A table of elemental crystals and their density and volume per atom

This table covers 12 elemental crystals. Its columns show the density and volume per atom. Each value is the result of a calculation with PBE+D3(BJ), done in VASP.

```
crystal  structure  density (g/cm³)  volume per atom (Å³)
Se           P-3m1              4.2                 31.53
Mo           Pm-3m              9.5                 16.75
Rh             bcc             12.2                 14.04
Cl         diamond              1.8                 32.16
Pb         diamond              8.1                 42.22
Ca           Pm-3m              1.7                 40.17
K             R-3m              0.8                 78.05
K             Immm              0.9                 69.06
Au             bcc             18.9                 17.26
Fe             bcc              8.4                 11.04
Li           Pm-3m              0.6                 17.96
Pt             bcc             21.2                 15.30
```

K (R-3m) has the largest volume per atom in the table, at 78.05 Å³. Fe has the smallest, at 11.04 Å³. As a rule, the density goes down as the volume per atom goes up. It is a tendency, not a law. Pb and Li go against the trend. The volume per atom is 42.22 Å³ for Pb and 17.96 Å³ for Li. But the density is 8.1 g/cm³ for Pb and 0.6 g/cm³ for Li, so it is higher for Pb. Heavier atoms explain the result. At 207.20 u on average, the atoms of Pb outweigh those of Li, at 6.94 u. This outweighs the larger volume per atom of Pb and makes it the denser crystal.